Crystals of space group Cm: band gap and formation energy

Each row holds one of 10 crystals of space group Cm, together with its band gap and formation energy. The values come from LDA calculations run in VASP 6.6.1.

```
crystal       band gap (eV)  formation energy (eV/atom)
Si7Ge3SnC5             0.00                      0.3840
Si10GeC                0.00                      0.1347
NiCuRh2                0.00                      0.0822
Al3Ga5Sb4As4           0.00                     −0.2075
InNiSn                 0.00                     −0.2473
Bi3SbTe4S2             0.00                     −0.2493
Mg2ZnHg3Te6            0.36                     −0.3996
Pd8Ge4SnPb3            0.00                     −0.4240
GaInN2                 0.64                     −0.4455
MgCd2O3                0.41                     −1.7781
```

Of all entries, Si7Ge3SnC5 has the highest formation energy (0.3840 eV/atom) and MgCd2O3 the lowest (−1.7781 eV/atom). Sorting by formation energy brings out a trend: the band gap is mostly smaller where the formation energy is higher, even if not in every case. Against this tendency, Mg2ZnHg3Te6 has a higher formation energy than Pd8Ge4SnPb3 (−0.3996 eV/atom against −0.4240 eV/atom) but a larger band gap (0.36 eV against 0.00 eV).

Compared with measurements, band gaps from LDA are usually too small.